Using FLEUR MaX-R8.1 with PBEsol, effective electron mass, band gap and effective hole mass were calculated for 8 crystals that contain hydrogen. The table gives the results. Before these calculations, all structures had been relaxed using r2SCAN. The column for mean atomic mass is taken from the formula of each crystal.

```
crystal,structure,mean atomic mass (u),electron mass (mₑ),band gap (eV),hole mass (mₑ)
Cd4H5F3,P-43m,42.64,0.3,0.6,0.400
SrAlSnH,P3m1,58.58,0.2,0.6,0.199
La2HSe2F,P-6m2,75.96,0.4,1.7,0.962
La2HSeSF,P3m1,68.14,0.4,1.8,1.214
La2HS2F,P-6m2,60.32,0.5,1.9,0.999
Cd2HF3,Pn-3m,47.14,0.8,2.6,0.821
Rb2CaH4,I4/mmm,30.72,0.8,3.1,1.465
Li2HCl,R-3m,12.58,0.5,3.9,0.752
```

Broadly, where the effective electron mass is larger, the band gap is larger too. Not every pair fits. Cd2HF3 has 0.8 mₑ for the effective electron mass and Li2HCl has 0.5 mₑ, but the band gap of Cd2HF3 (2.6 eV) is smaller than that of Li2HCl (3.9 eV). As a rule, PBEsol underestimates band gaps compared with measurement.